**Calculated density and volume per atom of crystals of space group R3m**

Calculated with PET-OMat-S in UPET, the density and volume per atom of 13 crystals of space group R3m are collected in the table below. The mean atomic mass is not a calculated result but follows from the formula.

| crystal | density (g/cm³) | mean atomic mass (u) | volume per atom (Å³) |
|---|---|---|---|
| Ge2Sn3Pb9 | 7.2 | 169.01 | 39.069 |
| MgTe | 3.7 | 75.95 | 34.525 |
| Y2MgP2Br2 | 3.5 | 60.55 | 29.102 |
| AgSnTeSe | 6.9 | 108.29 | 25.915 |
| Zn2TeS | 4.9 | 72.60 | 24.798 |
| In2PN | 5.4 | 68.66 | 21.031 |
| Ga3B2As5 | 5.1 | 60.54 | 19.667 |
| AgAu4PdSn2 | 13.5 | 154.95 | 19.107 |
| Ga2PN | 4.7 | 46.11 | 16.130 |
| TaC | 11.2 | 96.48 | 14.270 |
| FeCo2Ni | 8.7 | 58.10 | 11.033 |
| Nb4CrCN4 | 7.6 | 49.17 | 10.711 |
| Li2FeCo3O8 | 4.6 | 26.75 | 9.556 |

The mean atomic mass and the volume per atom tend to rise together: crystals with a higher mean atomic mass mostly show a larger volume per atom. The tendency does not hold for AgAu4PdSn2 and Y2MgP2Br2. Of the two, AgAu4PdSn2 has the higher mean atomic mass (154.95 u against 60.55 u), while its volume per atom is smaller: 19.107 Å³ against 29.102 Å³.

Likewise, TaC has a higher mean atomic mass than In2PN (96.48 u and 68.66 u, respectively), but the volume per atom of TaC is smaller, at 14.270 Å³ against 21.031 Å³. At 39.069 Å³, the volume per atom of Ge2Sn3Pb9 is the largest in the set. That of Li2FeCo3O8, 9.556 Å³, is the smallest. The 3 crystals that contain tellurium have a mean volume per atom of 28.413 Å³, the others one of 18.968 Å³.